Using VASP 6.6.1 with r2SCAN+rVV10, we obtained the minimum direct gap and lattice parameter a of 9 crystals of space group P-3m1 that contain selenium, listed in the table below.

```
crystal    minimum direct gap (eV)   a (Å)
HfSnSe4                      1.318  3.7888
PtSn3Se8                     1.230  3.8014
PtSn4Se10                    1.215  3.8072
HfPtSe4                      1.182  3.7261
Sc2Ge2Se5                    0.953  3.9131
Pb3Te2Se                     0.888  4.5126
GaInTeSe                     0.361  4.0324
Ge2Sb2Se5                    0.329  3.9966
Sb2Se3                       0.266  4.0217
```

No crystal in the table exceeds the minimum direct gap of HfSnSe4, and none falls below that of Sb2Se3. The lattice parameter a and the minimum direct gap tend to move in opposite directions. Where the lattice parameter a is larger, the minimum direct gap is mostly smaller. An exception appears between PtSn3Se8 (lattice parameter a 3.8014 Å, minimum direct gap 1.230 eV) and HfPtSe4 (lattice parameter a 3.7261 Å, minimum direct gap 1.182 eV). The lattice parameter a is larger for PtSn3Se8, but its minimum direct gap is larger. The 3 crystals that contain tin have a mean minimum direct gap of 1.254 eV, the others one of 0.663 eV.